### Calculated defect formation energy and maximum gap near the Fermi level of tin vacancies in crystals that contain selenium

Here we have 7 tin vacancies in crystals that contain selenium. For each one, the defect formation energy and maximum gap near the Fermi level were calculated with r2SCAN+D3(BJ) in GPAW.

```
crystal	crystal structure	defect	defect formation energy (eV)	max. gap near the Fermi level (eV)
GeSnSe3S	P3m1	Sn vacancy, cell of 23 atoms	3.06	0.31
SnSe2	CdI2 type	Sn vacancy, cell of 26 atoms	2.10	0.36
Sn4Se7S	Pm	Sn vacancy (site 1 of 4), cell of 23 atoms	3.07	0.50
ZrSnSe4	P-3m1	Sn vacancy, cell of 23 atoms	3.17	0.55
HfSnSe4	P-3m1	Sn vacancy, cell of 23 atoms	3.14	0.64
SnSeS	P6_3mc	Sn vacancy, cell of 23 atoms	3.26	0.93
Sn4SeS7	Cm	Sn vacancy (site 3 of 4), cell of 23 atoms	3.84	1.16
```

Now compare the maximum gap near the Fermi level with the defect formation energy. Crystals whose maximum gap near the Fermi level is larger mostly have a higher defect formation energy too. This is a tendency, not a strict rule. The Sn vacancy in SnSe2 and the Sn vacancy in GeSnSe3S break the pattern. The maximum gap near the Fermi level of the Sn vacancy in SnSe2 is larger: 0.36 eV against 0.31 eV. But its defect formation energy is lower: 2.10 eV against 3.06 eV. The Sn vacancy in Sn4SeS7 has the largest maximum gap near the Fermi level here, 1.16 eV. The Sn vacancy in GeSnSe3S has the smallest, 0.31 eV. Each defect is neutral. The energy is for atoms swapped with the pure elements.